Calculations with PBE in VASP supplied the maximum atomic spin moment and gap between filled and empty levels shown below for 8 point defects in crystals that contain silicon. Before these calculations, the structures were relaxed with r2SCAN.

```
crystal,crystal structure,defect,max. spin moment of an atom (μB),gap between filled and empty levels (eV)
ScTaSi2O8,I-4m2,"Sb-doped, cell of 36 atoms",0.19,0.13
TiSiC2,P3m1,"P-doped, cell of 48 atoms",0.16,0.08
Si3Ge,P3m1,"Si vacancy (site 6 of 12), cell of 47 atoms",0.00,0.00
Si5GeN8,Pm,20% Ga,0.31,0.00
SiSn,wurtzite,"Co-doped, cell of 36 atoms",1.09,0.00
ScInSi2O7,C2,"Si vacancy, cell of 32 atoms",0.83,0.05
ZnCdSiGeO6,R3,"Ga-doped, cell of 40 atoms",0.08,0.00
ZrSiO4,C2,25% Ga,0.40,0.77
```

No crystal in the table exceeds the maximum atomic spin moment of Co-doped SiSn, which is 1.09 μB, and none falls below that of the Si vacancy in Si3Ge, which is 0.00 μB. Across the table, the maximum atomic spin moment does not follow the gap between filled and empty levels in any evident way. The 3 crystals that contain germanium have a mean maximum atomic spin moment of 0.13 μB, against 0.53 μB for the others.